The table below lists the bulk modulus and formation energy of 8 crystals of space group Imm2 that contain arsenic, as calculated with PET-OMAD-S in UPET.

\begin{tabular}{lrr}
\hline
crystal & bulk modulus (GPa) & formation energy (eV/atom) \\
\hline
Ga2In3Sb3As2 & 48.2 & -0.1269 \\
Al5SbAs4 & 62.9 & -0.3550 \\
Ga2In3As2P3 & 64.3 & -0.2436 \\
HfMoAs2 & 159.1 & -0.6624 \\
Al3GaInAs5 & 63.7 & -0.3501 \\
Al5Sb3As2 & 56.6 & -0.2259 \\
TaNbSbAs & 155.2 & -0.3790 \\
Al2InSb2As & 51.2 & -0.1568 \\
\hline
\end{tabular}

The formation energy ranges from -0.6624 eV/atom for HfMoAs2 to -0.1269 eV/atom for Ga2In3Sb3As2. As a rule, though with some exceptions, the crystals with a higher bulk modulus are those with a lower formation energy. Ga2In3As2P3 departs from this trend. Its bulk modulus is higher than that of Al5SbAs4 (64.3 GPa against 62.9 GPa), yet its formation energy is higher (-0.2436 eV/atom against -0.3550 eV/atom). The 4 crystals that contain indium have a mean formation energy of -0.2194 eV/atom, compared with -0.4056 eV/atom for the remainder.